The following table holds calculated density of states near the Fermi level and mean nearest-neighbour distance for 11 crystals of space group R-3m. VASP 6.6.1 was used with r2SCAN for all of them.

```
crystal   DOS within 0.2 eV of the Fermi level (states/eV per atom)  mean nearest-neighbour distance (Å)
TiZnH6                                                        0.288                                 1.73
AgSn2As2                                                      0.324                                 2.74
TaMo3N4                                                       0.618                                 2.17
Ta2GeC                                                        0.557                                 2.33
ZrAg                                                          0.994                                 3.00
CdFe6Si                                                       0.600                                 2.40
Ti4TaC5                                                       0.208                                 2.17
Ta5Al2C3                                                      0.166                                 2.32
Zr4MoC5                                                       0.216                                 2.31
Cu                                                            0.288                                 2.53
SrCu4As2                                                      0.194                                 2.54
```

No crystal in the table has a mean nearest-neighbour distance above that of ZrAg, which is 3.00 Å. No crystal has one below that of TiZnH6, which is 1.73 Å. There is no clear link between the mean nearest-neighbour distance and the density of states near the Fermi level in this set. Ta2GeC (2.33 Å) and Zr4MoC5 (2.31 Å) are close in mean nearest-neighbour distance. In density of states near the Fermi level they are far apart, at 0.557 states/eV per atom and 0.216 states/eV per atom.